Crystals that contain germanium and their volume per atom and formation energy

Using VASP at the vdW-DF-cx level, we obtain the volume per atom and formation energy for 13 crystals that contain germanium. The table below summarizes them.

| crystal | structure | volume per atom (Å³) | formation energy (eV/atom) |
|---|---|---|---|
| Si3Ge5Sn2 | Imm2 | 24.4 | 0.0556 |
| Ge3C | P-4m2 | 16.9 | 0.5077 |
| ZrSi5Ge6 | Cm | 21.2 | 0.0871 |
| PdGe | Pnma | 16.1 | -0.4923 |
| ZnGeN2 | P-6m2 | 12.8 | 0.5844 |
| Si5Ge6Pb | Cm | 23.2 | 0.1241 |
| NiPdGe2 | P2_1/m | 14.8 | -0.4115 |
| NiGe | Pnma | 13.4 | -0.3602 |
| NiPdGe2 | Pmn2_1 | 14.8 | -0.4109 |
| Ti2SiGe | Pmmm | 15.0 | -0.5548 |
| SiGe5N8 | R-3m | 9.9 | -0.2840 |
| Ti3MoGe2 | P-3m1 | 15.2 | -0.5442 |
| GeSb2Te3S | R3m | 28.1 | -0.1681 |

The formation energy spans a range from -0.5548 eV/atom for Ti2SiGe to 0.5844 eV/atom for ZnGeN2. In this table the formation energy and the volume per atom show no clear relation. The 3 crystals that contain palladium have a mean formation energy of -0.4382 eV/atom, the others one of -0.0552 eV/atom.